Exercise: maximum gap near the Fermi level and maximum atomic spin moment for a set of scandium-doped crystals

The maximum gap near the Fermi level and maximum atomic spin moment of 12 scandium-doped crystals appear in the table that follows. They come from calculations with r2SCAN, carried out in VASP.

| crystal | crystal structure | defect | max. gap near the Fermi level (eV) | max. spin moment of an atom (μB) |
|---|---|---|---|---|
| ZrO2 | P4_2/nmc | Sc-doped, cell of 24 atoms | 4.380 | 0.08 |
| Ba2SrTi3O9 | Amm2 | Sc-doped, cell of 30 atoms | 2.523 | 0.08 |
| ZrGeO4 | I4_1/a | Sc-doped, cell of 24 atoms | 4.441 | 0.08 |
| Sr2ZnN2 | I4/mmm | Sc-doped, cell of 25 atoms | 0.813 | 0.11 |
| MgO2 | Pa-3 | Sc-doped, cell of 48 atoms | 3.260 | 0.15 |
| Sr3V2O8 | R-3m | Sc-doped, cell of 52 atoms | 3.746 | 0.15 |
| CaH2CClO3 | C2/m | Sc-doped, cell of 32 atoms | 3.161 | 0.15 |
| Ba2ZrO4 | I4/mmm | Sc-doped, cell of 35 atoms | 3.716 | 0.17 |
| ZrHf3O8 | Amm2 | Sc-doped, cell of 24 atoms | 4.545 | 0.17 |
| Sr2Ti3O8 | C2/m | Sc-doped, cell of 26 atoms | 3.136 | 0.18 |
| CaB2S4 | Cccm | Sc-doped, cell of 42 atoms | 2.005 | 0.64 |
| CaMgF4 | P4/mmm | Sc-doped, cell of 24 atoms | 6.992 | 0.76 |

Setting the maximum gap near the Fermi level against the maximum atomic spin moment, we find no consistent pattern in these crystals. If we group together the 4 crystals that contain strontium, their maximum gaps near the Fermi level average 2.554 eV. The other crystals average 4.062 eV. No crystal in the table exceeds the maximum gap near the Fermi level of Sc-doped CaMgF4, which is 6.992 eV, and none falls below that of Sc-doped Sr2ZnN2, which is 0.813 eV.